The table below lists the electron affinity, ionisation energy and band gap of 6 films that contain mercury, all of which I calculated with r2SCAN+D3(BJ) in VASP. Before these calculations I relaxed the crystal structures with a different method, PBEsol.

| crystal | crystal structure | film | electron affinity (eV) | ionisation energy (eV) | band gap (eV) |
|---|---|---|---|---|---|
| Cd2HgSeS2(11-20) | P3m1 | 8.4 Å | 4.4 | 5.95 | 1.58 |
| CdHgTeS(11-20) | P3m1 | 6.6 Å | 4.1 | 5.76 | 1.66 |
| ZnHg4Se5(11-20) | R3m | 6.4 Å | 4.4 | 5.56 | 1.15 |
| ZnHgSe2(10-10) | P6_3mc | 3.6 Å | 4.2 | 5.53 | 1.30 |
| HgSe(110) | zinc blende | 10.9 Å | 4.9 | 5.44 | 0.54 |
| Hg2TeSe(110) | Pmc2_1 | 7.7 Å | 4.4 | 5.25 | 0.87 |

I find the highest ionisation energy for Cd2HgSeS2(11-20) and the lowest for Hg2TeSe(110), at 5.95 eV and 5.25 eV respectively. On the whole, the band gap is larger where the ionisation energy is higher. The tendency does not hold for Cd2HgSeS2(11-20) and CdHgTeS(11-20): with 5.95 eV the ionisation energy of Cd2HgSeS2(11-20) is higher than the 5.76 eV of CdHgTeS(11-20), while the band gap of Cd2HgSeS2(11-20), 1.58 eV, is smaller than that of CdHgTeS(11-20), 1.66 eV.